## Table of change in volume per atom and maximum atomic spin moment for point defects in crystals that contain selenium

Listed below are the change in volume per atom and maximum atomic spin moment of 8 point defects in crystals that contain selenium. All values were calculated with r2SCAN in the unnamed plane-wave code.

| crystal | crystal structure | defect | change in volume (%) | max. spin moment of an atom (μB) |
|---|---|---|---|---|
| PbSe | rock salt | Ni-doped, cell of 32 atoms | −0.554 | 1.41 |
| MnSe | rock salt | Al-doped, cell of 28 atoms | −0.295 | 4.37 |
| PbSe2 | I4/mcm | 12.5% V | −3.519 | 2.56 |
| Zn3Hg2Se5 | R3m | Fe-doped, cell of 30 atoms | 0.083 | 3.46 |
| Rh3Se8 | R-3 | Ni-doped, cell of 33 atoms | −0.234 | 1.12 |
| ZrSe2 | P2_1/c | 12.5% Nb | −0.631 | 0.65 |
| Nb4VSe8 | P6_3/mmc | I-doped, cell of 26 atoms | 1.284 | 2.00 |
| Cu3PSe4 | I-42m | Mo-doped, cell of 40 atoms | 0.825 | 0.87 |

No clear relation between maximum atomic spin moment and change in volume per atom appears in these data. In the table, the largest change in volume per atom belongs to I-doped Nb4VSe8 (1.284 %) and the smallest change in volume per atom to PbSe2 with 12.5% V (−3.519 %).